## The substitution energy, change in volume per atom and distance to the site's neighbours of aluminium-doped crystals from calculation

Each row of the table is one of 19 aluminium-doped crystals. The columns give the substitution energy, change in volume per atom and distance to the site's neighbours. All entries were obtained with MACE-MPA-0 in MACE.

```
crystal      crystal structure                                                                defect  substitution energy (eV)  change in volume (%)  mean distance to neighbours (Å)
CdSnO3                     R32                                            Al-doped, cell of 30 atoms                     -3.36                -3.158                             2.03
IrSn2                 fluorite                                            Al-doped, cell of 24 atoms                     -0.40                -1.367                             2.70
HgTe                    P3_221                                            Al-doped, cell of 24 atoms                     -0.62                -1.305                             2.66
ZnSe               zinc blende                                            Al-doped, cell of 32 atoms                      0.16                -0.478                             2.44
ZnS                     P6_3mc  Al-doped, +1.6% biaxial strain in the (0001) plane, cell of 32 atoms                     -0.40                -0.349                             2.30
ZnGa2Se4                   I-4     Al-doped, +3% biaxial strain in the (001) plane, cell of 35 atoms                     -0.32                -0.309                             2.46
Zn4BeTe2Se3               Imm2                                            Al-doped, cell of 30 atoms                      0.27                -0.302                             2.54
PdPtSi2                   P4mm                                            Al-doped, cell of 32 atoms                     -0.63                 0.352                             2.57
Si5Ge                    P-3m1                                            Al-doped, cell of 48 atoms                      0.49                 0.414                             2.44
WSi2                    P6_222                                            Al-doped, cell of 27 atoms                      0.03                 0.541                             2.64
SiC                zinc blende                                            Al-doped, cell of 54 atoms                      0.54                 0.623                             1.99
ZnSiO3                     R32                                            Al-doped, cell of 40 atoms                     -0.59                 0.830                             1.94
Si7Ge5                      Cm                                            Al-doped, cell of 24 atoms                      0.45                 0.835                             2.45
SiPbC2                   P-4m2                                            Al-doped, cell of 32 atoms                      0.83                 0.857                             2.06
SiGe3                      R3m                                            Al-doped, cell of 28 atoms                      0.11                 0.914                             2.48
SiGe                    P6_3mc                                            Al-doped, cell of 32 atoms                      0.35                 0.965                             2.46
Si3N4                   P6_3/m                                            Al-doped, cell of 28 atoms                      0.88                 1.231                             1.83
Si3Ge3N8                   P-6                                            Al-doped, cell of 28 atoms                      0.53                 1.557                             1.85
BN                    wurtzite                                            Al-doped, cell of 48 atoms                      2.57                 2.983                             1.76
```

No crystal in the table exceeds the change in volume per atom of Al-doped BN, which is 2.983 %. None falls below that of Al-doped CdSnO3, which is -3.158 %. The substitution energy and the change in volume per atom tend to rise together. This holds for most, though not necessarily all, entries.

Compare Al-doped ZnSe with Al-doped ZnSiO3. Al-doped ZnSe has the higher substitution energy of the two, 0.16 eV against -0.59 eV. Its change in volume per atom is still smaller, -0.478 % against 0.830 %. This pair is an exception. The tendency also fails for Al-doped Si5Ge relative to Al-doped SiGe3. Here Al-doped Si5Ge is the crystal with the higher substitution energy, 0.49 eV as opposed to 0.11 eV. Its change in volume per atom, however, is smaller than that of Al-doped SiGe3, with 0.414 % as opposed to 0.914 %. The mean change in volume per atom is 1.924 % for the 3 crystals that contain nitrogen. For the rest it is -0.059 %.

The defect energies assume neutral defects. Atoms added or removed are exchanged with the pure elements.